**Table of density, lattice parameter b and minimum optical phonon frequency for crystals of space group Ibam**

Values of density, lattice parameter b and minimum optical phonon frequency for 9 crystals of space group Ibam follow. They were calculated with MACE-MPA-0 in MACE.

```
crystal     density (g/cm³)   b (Å)  min. optical phonon at Γ (cm⁻¹)
ZnSnO3                  4.2  11.689                            -98.5
Na2ZnO2                 3.4   9.032                            -65.2
Sr2SCl2                 2.7  11.049                            -44.6
NaAlHg2As2              6.4  11.882                            -32.7
Sr2SBr2                 3.3  11.714                            -29.1
Sr2SI2                  3.8  12.753                            -26.2
LiGaSe2                 3.8  10.665                             67.8
WSiGe                  10.9   9.286                            113.5
Li3FeN2                 3.1   9.667                            136.9
```

No clear link between minimum optical phonon frequency and lattice parameter b appears in these data. Of all entries, Li3FeN2 has the highest minimum optical phonon frequency and ZnSnO3 the lowest minimum optical phonon frequency, at 136.9 cm⁻¹ and -98.5 cm⁻¹.

The table gives imaginary frequencies as negative values. Any such value means that the structure is not stable in this form.